Listed below are 13 crystals of space group R-3m with their formation energy and mean nearest-neighbour distance, each worked out in VASP with LDA.

| crystal | formation energy (eV/atom) | mean nearest-neighbour distance (Å) |
|---|---|---|
| Sr2CuBrO2 | -2.361 | 2.2111 |
| Hf2NiRuSi2 | -0.410 | 2.4829 |
| FeIr | -0.050 | 2.5735 |
| SiGe3S8 | -0.438 | 2.3407 |
| K2Sn2O3 | -1.701 | 2.2787 |
| Ge2SeS3 | -0.283 | 2.4245 |
| SiPb3S8 | -0.226 | 2.4591 |
| Ti3SiS8 | -1.213 | 2.3409 |
| MgTi | 0.196 | 2.8404 |
| AuPd | -0.055 | 2.7856 |
| SiSn3S8 | -0.542 | 2.4211 |
| DyY | 0.005 | 3.4255 |
| AlIr | -0.626 | 2.5892 |

As a rule of thumb, the formation energy tends to be higher where the mean nearest-neighbour distance is larger. There are exceptions. AlIr goes against this: its mean nearest-neighbour distance is larger than that of Ge2SeS3 (2.5892 Å against 2.4245 Å), yet its formation energy is lower (-0.626 eV/atom against -0.283 eV/atom). Swapping one element for the next heavier one in its group does not change the formation energy consistently, as this series shows: SiGe3S8 -0.438 eV/atom, SiSn3S8 -0.542 eV/atom, SiPb3S8 -0.226 eV/atom.